**A survey of maximum atomic spin moment and defect formation energy in point defects in crystals that contain zinc**

The table below lists the calculated maximum atomic spin moment and defect formation energy of 11 point defects in crystals that contain zinc, obtained with PBEsol in VASP.

```
crystal     crystal structure                                                                     defect  max. spin moment of an atom (μB)  defect formation energy (eV)
ZnSe                    I-4m2  H interstitial, +1.2% biaxial strain in the (001) plane, cell of 33 atoms                              0.21                         2.102
ZnIn2O4                spinel                                               In vacancy, cell of 27 atoms                              0.36                         8.126
MnZn                CsCl type                                        Zn-on-Mn antisite, cell of 32 atoms                              3.04                        -0.203
ZnS                  P4_2/mnm                                           H interstitial, cell of 33 atoms                              0.22                         2.036
MnZnAl4Te8                 C2                                          Li interstitial, cell of 29 atoms                              3.89                        -0.705
ZnF2                 P4_2/mnm                                           F interstitial, cell of 25 atoms                              0.41                         4.697
MgZnSi2O6                  R3                                               Mg vacancy, cell of 39 atoms                              0.15                         8.698
InGaZnO4                  R3m                                           N interstitial, cell of 29 atoms                              0.49                         4.704
Na2ZnFeAs2              P-4m2                                        Fe-on-As antisite, cell of 24 atoms                              2.65                         2.866
Mn2ZnTe3                P-3m1                                               Zn vacancy, cell of 23 atoms                              3.78                        -0.283
Mg2ZnO3                    Cc                                               Zn vacancy, cell of 35 atoms                              0.35                         6.333
```

There is a general trend for the defect formation energy to be lower where the maximum atomic spin moment is larger. Still, there are departures from the trend, such as the N interstitial in InGaZnO4 and the H interstitial in ZnS. Here the N interstitial in InGaZnO4 has the larger maximum atomic spin moment, at 0.49 μB against 0.22 μB, while its defect formation energy is higher, at 4.704 eV against 2.036 eV. Of all entries, the Li interstitial in MnZnAl4Te8 shows the largest maximum atomic spin moment, 3.89 μB, and the Mg vacancy in MgZnSi2O6 the smallest, 0.15 μB. The 3 crystals that contain manganese have a mean maximum atomic spin moment of 3.57 μB, compared with 0.60 μB for the rest. Defect energies are given for neutral defects, with atoms exchanged with the pure elements.